**Volume per atom and density of states near the Fermi level across crystals that contain calcium**

Here we report the volume per atom and density of states near the Fermi level for 18 crystals that contain calcium, all calculated with LDA using CP2K 2026.2.

```
crystal             volume per atom (Å³)  DOS within 0.2 eV of the Fermi level (states/eV per atom)
CaSi2 (I4_1/amd)                   19.55                                                       0.25
CaCu2Si2 (I4/mmm)                  15.37                                                       0.29
CaSi2 (CdI2 type)                  20.36                                                       0.18
CaGaN (P4/nmm)                     15.12                                                       0.14
Ca2AlSb (Amm2)                     26.79                                                       0.70
CsKCa2As2 (Pmmm)                   35.79                                                       0.32
CaGa5 (P-6m2)                      19.94                                                       0.54
CaGa6 (Pm-3m)                      28.54                                                       0.25
CaTl3 (Cu3Au type)                 26.18                                                       0.53
CsKCa2Sb2 (Pmmm)                   42.32                                                       0.30
CaPb3 (Cu3Au type)                 27.22                                                       0.33
CaNi2Si2 (I4/mmm)                  14.40                                                       0.57
CaCo2P2 (I4/mmm)                   13.30                                                       0.56
Ca2P (R-3m)                        32.46                                                       0.67
CaZn2BiAs (P3m1)                   22.67                                                       0.07
CaSn (Cmcm)                        28.43                                                       0.52
CaCd2BiAs (P3m1)                   25.71                                                       0.04
CaGe2 (P6/mmm)                     22.05                                                       0.38
```

Knowing the density of states near the Fermi level of a crystal here tells little about its volume per atom. Averaged over the 4 crystals that contain silicon, the volume per atom comes to 17.42 Å³. The other crystals give a mean of 26.18 Å³.